# Crystals that contain beryllium compared by minimum optical phonon frequency, mean nearest-neighbour distance, maximum zone-centre phonon frequency without LO shift and minimum direct gap

Each row of the table belongs to one of 6 crystals that contain beryllium and shows its minimum optical phonon frequency, mean nearest-neighbour distance, maximum zone-centre phonon frequency without LO shift and minimum direct gap, as GPAW 26.7.0 calculates them with PBE+D3(BJ).

| crystal | structure | min. optical phonon at Γ (cm⁻¹) | mean nearest-neighbour distance (Å) | max. phonon at Γ, no LO shift (cm⁻¹) | minimum direct gap (eV) |
|---|---|---|---|---|---|
| BeI2 | Ibam | 44.17 | 2.42 | 498.6 | 4.01 |
| ZnBeTeSe | P3m1 | 57.85 | 2.33 | 519.1 | 1.45 |
| ZnBeS2 | P3m1 | 108.08 | 2.15 | 575.9 | 3.23 |
| BeBr2 | Ibam | 49.06 | 2.19 | 593.5 | 5.48 |
| BeCl2 | Ibam | 71.59 | 2.03 | 691.5 | 6.74 |
| BeF2 | Ibam | 99.84 | 1.59 | 1059.4 | 8.39 |

Of all entries, BeF2 has the largest minimum direct gap, at 8.39 eV, and ZnBeTeSe the smallest minimum direct gap, at 1.45 eV. In most cases, a crystal with a larger minimum direct gap also shows a higher maximum zone-centre phonon frequency without LO shift. Compare BeI2 with ZnBeTeSe: the minimum direct gap is 4.01 eV for BeI2 and 1.45 eV for ZnBeTeSe, while the maximum zone-centre phonon frequency without LO shift is 498.6 cm⁻¹ and 519.1 cm⁻¹. So the crystal with the larger minimum direct gap here has the lower maximum zone-centre phonon frequency without LO shift.